# Maximum atomic spin moment, gap between filled and empty levels and change in volume per atom of point defects in crystals that contain tin

The table lists the maximum atomic spin moment, gap between filled and empty levels and change in volume per atom of 6 point defects in crystals that contain tin, calculated with r2SCAN+rVV10 in the unnamed plane-wave code.

```
crystal    crystal structure                      defect  max. spin moment of an atom (μB)  gap between filled and empty levels (eV)  change in volume (%)
SnPS3                     Pc                      25% Al                             0.256                                     0.739                   2.4
SnS                     Pnma  Ir-doped, cell of 32 atoms                             0.439                                     0.433                  -2.1
Pt2Sn3S10               C2/m  As-doped, cell of 45 atoms                             0.328                                     0.129                  -0.6
SnS2                  P6_3mc  Li-doped, cell of 24 atoms                             0.392                                     0.000                  -2.9
NiSnF6                   R-3  In-doped, cell of 32 atoms                             1.938                                     0.000                  -0.3
MnSnO3                   R-3  Nb-doped, cell of 40 atoms                             4.155                                     0.000                  -0.1
```

As a tendency, a larger gap between filled and empty levels goes with a smaller maximum atomic spin moment. For Ir-doped SnS and As-doped Pt2Sn3S10 the order is different: Ir-doped SnS has the larger gap between filled and empty levels (0.433 eV versus 0.129 eV), while its maximum atomic spin moment (0.439 μB) is larger than that of As-doped Pt2Sn3S10 (0.328 μB).